Ionisation energy, mean nearest-neighbour distance and band gap of films that contain tellurium from calculation

The table below gives the ionisation energy, mean nearest-neighbour distance and band gap for 11 films that contain tellurium. All values were obtained from PBEsol calculations carried out in the unnamed code.

| crystal | crystal structure | film | ionisation energy (eV) | mean nearest-neighbour distance (Å) | band gap (eV) |
|---|---|---|---|---|---|
| TeO2(100) | P4_12_12 | 7.3 Å | 5.8 | 1.8937 | 2.9 |
| Sc2TeS2(010) | Immm | 5.1 Å | 5.6 | 2.5195 | 1.6 |
| Mg5Zn10Te9Se6(100) | – | 11 Å, Se at the surface | 5.4 | 2.5319 | 1.6 |
| ZnHg3Te2Se2(010) | Cm | 4.4 Å | 5.2 | 2.5373 | 1.4 |
| HgZnTe2(110) | I-42d | 8.9 Å | 5.0 | 2.6381 | 1.1 |
| Sc2GeTe3Se(010) | Imm2 | 5.8 Å | 4.7 | 2.6933 | 0.4 |
| GaInTe5(100) | I-4 | 15.9 Å | 5.4 | 2.6992 | 0.9 |
| CdTe(11-20) | wurtzite | 11.5 Å | 5.4 | 2.7703 | 1.5 |
| GeTe(001) | P4/nmm | 17.7 Å | 4.5 | 2.8032 | 0.4 |
| Sn3Te2Se(10-10) | P-3m1 | 7.6 Å | 4.8 | 2.8748 | 0.4 |
| Sc2Tl5Bi3Te10(11-20) | – | 11 Å, Sc at the surface | 4.6 | 3.0029 | 0.5 |

The band gap and the ionisation energy are positively correlated: where the band gap is larger, the ionisation energy is usually higher too. For ZnHg3Te2Se2(010) and GaInTe5(100) the trend is reversed: ZnHg3Te2Se2(010) has the larger band gap of the two (1.4 eV against 0.9 eV), while its ionisation energy is lower (5.2 eV against 5.4 eV).